Results for crystals that contain platinum: density and mean nearest-neighbour distance

PBEsol calculations in VASP give the density and mean nearest-neighbour distance shown below for 12 crystals that contain platinum.

| crystal | structure | density (g/cm³) | mean nearest-neighbour distance (Å) |
|---|---|---|---|
| PdPtS2 | I4_122 | 8.278 | 2.307 |
| MnAgPtPb | P-42m | 13.170 | 2.832 |
| Al6PdPt5 | C2/m | 12.048 | 2.621 |
| Pt4SiGe | Cmmm | 15.375 | 2.484 |
| Na4PdPtC4 | P-3m1 | 4.067 | 1.956 |
| Hf2NiPtSi2 | P2_1/m | 12.308 | 2.478 |
| Ni6PtIrSi8 | Pm | 7.968 | 2.295 |
| ZrPt4MoSi6 | Pm | 10.323 | 2.455 |
| FeNi2Pt | P4/mmm | 12.805 | 2.563 |
| Ti2NiPtSi2Ge2 | Pm | 7.749 | 2.464 |
| TiPt2SnS8 | C2/m | 5.520 | 2.403 |
| ZrPt7Si8 | Pm | 11.368 | 2.440 |

With 2.832 Å, MnAgPtPb tops the table in mean nearest-neighbour distance. At the bottom is Na4PdPtC4, with 1.956 Å. A larger mean nearest-neighbour distance mostly goes with a higher density. Compared with Pt4SiGe, Al6PdPt5 has a larger mean nearest-neighbour distance (2.621 Å, 2.484 Å) and still a lower density (12.048 g/cm³, 15.375 g/cm³). Similar mean nearest-neighbour distance, different density: Pt4SiGe has 2.484 Å and 15.375 g/cm³, ZrPt4MoSi6 has 2.455 Å and 10.323 g/cm³.